**Gap between filled and empty levels and outward shift of the neighbours of point defects in crystals that contain oxygen**

The table below lists 13 point defects in crystals that contain oxygen. For each crystal it gives the gap between filled and empty levels and outward shift of the neighbours. All values were calculated with PBE in VASP.

| crystal | crystal structure | defect | gap between filled and empty levels (eV) | mean outward shift of neighbours (Å) |
|---|---|---|---|---|
| ScInSi2O7 | C2 | Si vacancy, cell of 32 atoms | 0.00 | 0.357 |
| YAl3O6 | C2/m | Al vacancy (6-fold site), cell of 29 atoms | 0.00 | 0.235 |
| LuAl3O6 | R3 | Al vacancy (site 2 of 3), cell of 39 atoms | 0.00 | 0.219 |
| MgIn2O4 | spinel | In vacancy, cell of 27 atoms | 0.00 | 0.218 |
| MgAl2O4 | spinel | Al vacancy, cell of 27 atoms | 0.00 | 0.208 |
| Mg3Zn4CdO8 | Pm | Mg vacancy (site 3 of 3), cell of 31 atoms | 0.00 | 0.201 |
| LiTaO3 | R-3 | Li vacancy, cell of 39 atoms | 0.00 | 0.090 |
| BeSO4 | I-4 | O vacancy, cell of 29 atoms | 5.67 | 0.060 |
| KNbO3 | R3m | K vacancy, cell of 34 atoms | 0.00 | 0.024 |
| Hf4Si2GeSnO16 | P-4m2 | Sn-on-Hf antisite (site 3 of 3), cell of 24 atoms | 2.64 | 0.021 |
| LaY2ScO6 | R3 | Y-on-La antisite, cell of 40 atoms | 4.25 | -0.097 |
| TiO2 | Fd-3m | O vacancy, cell of 23 atoms | 0.59 | -0.108 |
| TiSi2O6 | C222 | Si vacancy, cell of 35 atoms | 2.48 | -0.292 |

- Now compare the gap between filled and empty levels with the outward shift of the neighbours. Crystals with a larger gap between filled and empty levels mostly have a smaller outward shift of the neighbours. This is a tendency, not a strict rule.
- Be careful with this trend. For the O vacancy in BeSO4, the gap between filled and empty levels is 5.67 eV and the outward shift of the neighbours is 0.060 Å. For the O vacancy in TiO2, the gap between filled and empty levels is 0.59 eV and the outward shift of the neighbours is -0.108 Å. Here the larger gap between filled and empty levels comes with an outward shift of the neighbours that is larger.
- Likewise, the Y-on-La antisite in LaY2ScO6 and the Si vacancy in TiSi2O6 do not fit the tendency. The gap between filled and empty levels of the Y-on-La antisite in LaY2ScO6, 4.25 eV, is larger than the 2.48 eV of the Si vacancy in TiSi2O6. Even so, the Y-on-La antisite in LaY2ScO6 has the larger outward shift of the neighbours. Its value is -0.097 Å, while the Si vacancy in TiSi2O6 has -0.292 Å.
- Which crystal has the largest outward shift of the neighbours? The answer is the Si vacancy in ScInSi2O7, with 0.357 Å. The smallest outward shift of the neighbours is found for the Si vacancy in TiSi2O6, with -0.292 Å.
- The table contains 3 crystals that contain aluminium. For these, the mean outward shift of the neighbours comes to 0.221 Å. For all others it comes to 0.047 Å.